We calculated net spin moment per atom, lattice parameter a and density for 6 crystals of space group P-6m2 that contain germanium. The method was PBEsol. The program was the unnamed code. The results are listed below. Unlike the other columns, the mean atomic mass needs no calculation. It is fixed by the formula.

\begin{tabular}{lrrrr}
\hline
crystal & mean atomic mass (u) & net moment per atom (μB) & a (Å) & density (g/cm³) \\
\hline
Fe2SiGe & 53 & 0.57 & 4.868 & 6.7 \\
Co2Ni2SiGe & 56 & 0.08 & 3.891 & 8.6 \\
Mn2ZnCoGe2 & 63 & 0.91 & 4.099 & 8.4 \\
Co2Pd2SiGe & 72 & 0.17 & 4.113 & 9.4 \\
EuAlGe & 84 & 2.32 & 4.247 & 6.3 \\
Co2Pt2SiGe & 101 & 0.23 & 4.132 & 13.0 \\
\hline
\end{tabular}

The densities mostly run against the net spin moments per atom. A crystal with a larger net spin moment per atom usually has a lower density. Co2Pt2SiGe and Co2Ni2SiGe are one exception to this. The net spin moment per atom of Co2Pt2SiGe is larger (0.23 μB against 0.08 μB). Its density is higher (13.0 g/cm³ against 8.6 g/cm³). The net spin moment per atom ranges from 0.08 μB for Co2Ni2SiGe to 2.32 μB for EuAlGe.